This section collects mean nearest-neighbour distance and density for 13 crystals that contain gallium. The values are results of SevenNet-l3i5 calculations carried out with SevenNet. Only the mean atomic mass is not a calculated quantity here. It is fixed by the formula.

```
crystal	structure	mean atomic mass (u)	mean nearest-neighbour distance (Å)	density (g/cm³)
GaIn5Sb5P	Cm	106.97	2.7205	5.28
HfGa6W	C2/m	97.58	2.6995	10.03
Ga4InSb5	Imm2	100.25	2.6969	5.38
SmGa3Pt	I-4m2	110.92	2.6555	9.67
GaCo3	P6_3/mmc	61.63	2.5173	8.95
GaIn2P3	P3m1	65.38	2.4770	4.42
Ga4In4As3P5	Cm	69.86	2.4674	4.71
ScGa3N4	Pm-3m	38.77	2.1811	6.20
AlGaPN	Pmm2	35.42	2.0590	3.87
AlGaIn2N4	P-4m2	47.80	2.0153	5.90
ScGaN2	Pmc2_1	35.67	2.0033	4.49
Sc3AlGa2N6	Cm	32.11	1.9814	4.26
AlGaInN3	P2_1	42.26	1.9606	5.57
```

- The mean nearest-neighbour distance and the mean atomic mass tend to rise together: a larger mean nearest-neighbour distance usually comes with a higher mean atomic mass.
- Against this trend, AlGaPN has a larger mean nearest-neighbour distance than AlGaInN3 (2.0590 Å versus 1.9606 Å), and still the mean atomic mass of AlGaPN is lower: 35.42 u against 42.26 u.
- Among these crystals, GaIn5Sb5P has the largest mean nearest-neighbour distance (2.7205 Å), while AlGaInN3 has the smallest (1.9606 Å).